The table below lists 7 single layers with their ionisation energy and electron affinity. All values were calculated with HSE06@PBE in GPAW. The geometries come from an earlier relaxation with PBE.

| crystal | ionisation energy (eV) | electron affinity (eV) |
|---|---|---|
| PbBr2 | 7.63 | 4.1 |
| GaIn2S3 | 6.82 | 4.2 |
| GeTe | 4.39 | 3.2 |
| Au2HgSiS4 | 6.04 | 4.2 |
| Zr2SnS6 | 7.23 | 5.6 |
| Ga3Te2S | 5.91 | 3.5 |
| Ge4Te3Se | 4.51 | 3.2 |

Among these crystals, PbBr2 has the highest ionisation energy (7.63 eV) and GeTe the lowest (4.39 eV). If you compare pairs of crystals, the one with the larger electron affinity mostly also has the higher ionisation energy. Not every pair follows this. For GaIn2S3 the electron affinity is 4.2 eV and the ionisation energy is 6.82 eV. For PbBr2 they are 4.1 eV and 7.63 eV. So the larger electron affinity here comes with the lower ionisation energy.